For 11 point defects in crystals that contain carbon, the defect formation energy and maximum shift of a host atom were calculated with SevenNet-0, using SevenNet. The results are collected in the table that follows.

| crystal | crystal structure | defect | defect formation energy (eV) | max. shift of a host atom (Å) |
|---|---|---|---|---|
| Ta2NbC3 | I4/mmm | Nb vacancy, cell of 29 atoms | 3.11 | 0.06 |
| SiGePbC | R3m | Si vacancy, cell of 27 atoms | -0.07 | 2.36 |
| SrC2 | C2/c | Sr interstitial, cell of 25 atoms | 1.59 | 0.86 |
| Si3Sn2C5 | Cm | Si-on-Sn antisite (site 1 of 2), cell of 30 atoms | -2.10 | 0.20 |
| VGaC2 | R3m | Ga-on-V antisite, cell of 28 atoms | 0.83 | 0.31 |
| Hf2W2C3 | R-3m | Hf vacancy, cell of 27 atoms | 3.50 | 0.18 |
| Hf5CN4 | I4/m | H interstitial, cell of 31 atoms | 1.07 | 0.17 |
| Hf2Si3C5 | P3m1 | Si-on-C antisite (site 4 of 5), cell of 30 atoms | 1.48 | 0.37 |
| SiSnC2 | P3m1 | Sn vacancy (site 3 of 3), cell of 35 atoms | 5.12 | 0.04 |
| Sc3C2F | P-3m1 | F vacancy, cell of 23 atoms | 5.39 | 0.04 |
| NbSi5C6 | P3m1 | Si vacancy (site 5 of 5), cell of 47 atoms | 7.21 | 0.17 |

The defect formation energy ranges from -2.10 eV for the Si-on-Sn antisite in Si3Sn2C5 to 7.21 eV for the Si vacancy in NbSi5C6. As a rule, though not without exceptions, the defect formation energy falls as the maximum shift of a host atom rises. The tendency does not hold everywhere. For the Sr interstitial in SrC2, the maximum shift of a host atom is 0.86 Å, above the 0.20 Å of the Si-on-Sn antisite in Si3Sn2C5, but the defect formation energy of the Sr interstitial in SrC2, 1.59 eV, is higher than that of the Si-on-Sn antisite in Si3Sn2C5, -2.10 eV.

Only neutral defects are treated, and the energies assume that atoms are exchanged with the pure elements.